# Crystals that contain carbon: volume per atom and minimum direct gap

For 7 crystals that contain carbon, volume per atom and minimum direct gap were calculated with PBE using CP2K. The results are listed below.

| crystal | structure | volume per atom (Å³) | minimum direct gap (eV) |
|---|---|---|---|
| CO2 | P6_222 | 8.304 | 6.1 |
| CO2 | Fd-3m | 10.767 | 4.0 |
| SiC7 | P-43m | 6.901 | 3.1 |
| SiSn2CO8 | C2 | 14.114 | 2.5 |
| Si4GeC5 | I-4m2 | 10.825 | 1.8 |
| Sc2CO | R3m | 15.236 | 1.1 |
| ZrSi5C6 | P3m1 | 11.435 | 0.7 |

- The largest volume per atom in the table belongs to Sc2CO at 15.236 Å³, the smallest to SiC7 at 6.901 Å³.
- Crystals with a larger minimum direct gap mostly have a smaller volume per atom.
- The tendency does not hold for CO2 (P6_222) and SiC7. With minimum direct gap values of 6.1 eV and 3.1 eV, the volume per atom of CO2 (P6_222) is larger: 8.304 Å³ against 6.901 Å³.